### Results for crystals of space group Pmmn that contain silver: lattice parameter c, formation energy, volume per atom and lattice parameter b

Here are 10 crystals of space group Pmmn that contain silver. For each one we give the lattice parameter c, formation energy, volume per atom and lattice parameter b, calculated with PET-OMat-S in UPET 0.3.1.

```
crystal  c (Å)  formation energy (eV/atom)  volume per atom (Å³)  b (Å)
CuAg     4.740                      0.1188                14.968  4.514
AgAu     5.056                     -0.0538                17.865  4.829
Ag3Sb    5.319                      0.0191                19.815  6.063
Cu3Ag    4.673                      0.0816                13.339  5.290
AgPt     4.908                     -0.0233                16.540  4.742
Co3Ag    4.686                      0.3100                12.688  5.215
AgPd     4.921                     -0.0525                16.475  4.700
CuAg2Sn  5.343                      0.0364                17.899  5.737
Cu2AgSn  4.890                      0.0357                16.148  5.938
Ag3Sn    5.257                     -0.0240                19.461  6.049
```

- Crystals with a larger volume per atom tend to have a larger lattice parameter c as well.
- The tendency does not always hold. For Ag3Sb the volume per atom is 19.815 Å³, for CuAg2Sn it is 17.899 Å³. The lattice parameter c of Ag3Sb is 5.319 Å, which is smaller than the 5.343 Å of CuAg2Sn.
- The 3 crystals that contain tin have a mean lattice parameter c of 5.163 Å. For the others the mean is 4.900 Å.
- Of all crystals here, CuAg2Sn has the largest lattice parameter c: 5.343 Å. Cu3Ag has the smallest lattice parameter c: 4.673 Å.